Listed in the table are the mean nearest-neighbour distance, elastic constant C44 and shear modulus of 6 crystals of the CsCl type that contain rhodium, computed with PBEsol using the VASP code. Do not mistake the mean atomic mass for a computed property, because it comes straight from the formula of each crystal.

| crystal | mean nearest-neighbour distance (Å) | C44 (GPa) | shear modulus (GPa) | mean atomic mass (u) |
|---|---|---|---|---|
| YRh | 2.93 | 40.9 | 37 | 95.91 |
| CuRh | 2.54 | 141.8 | 49 | 83.23 |
| GaRh | 2.59 | 80.9 | 64 | 86.32 |
| ZnRh | 2.58 | 120.3 | 83 | 84.14 |
| FeRh | 2.57 | 125.3 | 86 | 79.38 |
| BeRh | 2.38 | 104.1 | 114 | 55.96 |

If you sort the table by elastic constant C44, you will find that a higher elastic constant C44 generally means a smaller mean nearest-neighbour distance. One exception is worth pointing out: FeRh has a higher elastic constant C44 than BeRh (125.3 GPa against 104.1 GPa), but its mean nearest-neighbour distance is larger, 2.57 Å compared with 2.38 Å. The elastic constant C44 ranges from 40.9 GPa for YRh up to 141.8 GPa for CuRh.